We begin with a table of 6 crystals of space group R3m that contain selenium and their densities of states near the Fermi level. The values come from calculations with WC, carried out in FLEUR MaX-R8.1. These calculations start from structures that had been relaxed with PBEsol, not with the method used for the values themselves. The column with the mean atomic mass is not calculated. Its values follow from the formula of each crystal.

\begin{tabular}{lrr}
\hline
crystal & mean atomic mass (u) & DOS within 0.2 eV of the Fermi level (states/eV per atom) \\
\hline
YSbTeSe & 104 & 0.486 \\
CdSnTeSe & 109 & 0.183 \\
YBiTeSe & 126 & 0.525 \\
KTiSe2 & 61 & 0.483 \\
HgSnTeSe & 131 & 0.400 \\
NiSe & 69 & 0.522 \\
\hline
\end{tabular}

No clear connection between the density of states near the Fermi level and the mean atomic mass can be seen among the crystals listed. The density of states near the Fermi level ranges from 0.183 states/eV per atom for CdSnTeSe to 0.525 states/eV per atom for YBiTeSe. A similar density of states near the Fermi level does not mean a similar mean atomic mass. YSbTeSe (0.486 states/eV per atom) and KTiSe2 (0.483 states/eV per atom) show this, with mean atomic masses of 104 u and 61 u. Not every crystal in this list has necessarily been made, and calculations like these cannot show whether it can be. Some exist only on paper.